Calculations with PBE in the unnamed code were carried out for 7 crystals that contain nitrogen. The resulting volume per atom, maximum zone-centre phonon frequency without LO shift and Debye temperature are summarized in the table.

```
crystal    structure  volume per atom (Å³)  max. phonon at Γ, no LO shift (cm⁻¹)  elastic Debye temperature (K)
Si4GePbN8         Pm                12.104                                 970.8                         553.51
Si2PbN4        I-42d                12.056                                 888.8                         519.13
Ge3Sn3N8          R3                13.511                                 776.0                         435.23
Sc4GaN5       I4/mmm                11.205                                 674.5                         806.63
Sc4AlGaN6       C2/m                10.687                                 658.6                         778.46
Al2PN           P3m1                15.267                                 629.5                         620.92
Ti6AlN7         C2/m                 9.448                                 587.2                         929.70
```

Crystals with a higher maximum zone-centre phonon frequency without LO shift tend to have a lower Debye temperature. One deviation is seen for Si4GePbN8 compared with Ge3Sn3N8: the maximum zone-centre phonon frequency without LO shift is higher for Si4GePbN8 (970.8 cm⁻¹) than for Ge3Sn3N8 (776.0 cm⁻¹), whereas the Debye temperature of Si4GePbN8 (553.51 K) is higher than that of Ge3Sn3N8 (435.23 K).